Calculations with LDA in SIESTA 5.4.2 give the density of states near the Fermi level, work function and mean nearest-neighbour distance of the 11 films with (001) faces that contain copper listed in the table below.

| crystal | crystal structure | film | DOS within 0.2 eV of the Fermi level (states/eV per atom) | work function (eV) | mean nearest-neighbour distance (Å) |
|---|---|---|---|---|---|
| CuAg(001) | – | 9 Å, Ag at the surface | 0.3 | 4.6 | 2.528 |
| Mg2Al3Cu2Ge(001) | – | 14 Å, Ge at the surface | 0.3 | 4.7 | 2.498 |
| InCu2Ag(001) | – | 9 Å, In at the surface | 0.3 | 4.4 | 2.545 |
| MgAl2Cu(001) | – | 14 Å, Al at the surface | 0.4 | 4.2 | 2.514 |
| Mg2Al3CdCu2(001) | – | 14 Å, Cd at the surface | 0.4 | 4.0 | 2.540 |
| NiCu4Au2(001) | – | 8 Å, Au at the surface | 0.4 | 5.3 | 2.465 |
| NiCu4Ag2(001) | – | 8 Å, Ag at the surface | 0.4 | 4.6 | 2.462 |
| NiCu6(001) | – | 8 Å, Cu at the surface | 0.4 | 4.7 | 2.429 |
| Ni2Cu5(001) | C2/m | 14.9 Å | 0.6 | 4.8 | 2.427 |
| Mg2TiAl3Cu2(001) | – | 14 Å, Ti at the surface | 0.6 | 2.4 | 2.526 |
| TiCu(001) | P4/nmm | 11.7 Å | 1.1 | 3.6 | 2.519 |

A larger mean nearest-neighbour distance mostly goes together with a smaller work function in this table, although some crystals depart from this. InCu2Ag(001) is an exception: its mean nearest-neighbour distance is larger than that of Mg2TiAl3Cu2(001) (2.545 Å against 2.526 Å), yet its work function is larger, 4.4 eV against 2.4 eV. The largest work function in the table belongs to NiCu4Au2(001) (5.3 eV), the smallest to Mg2TiAl3Cu2(001) (2.4 eV).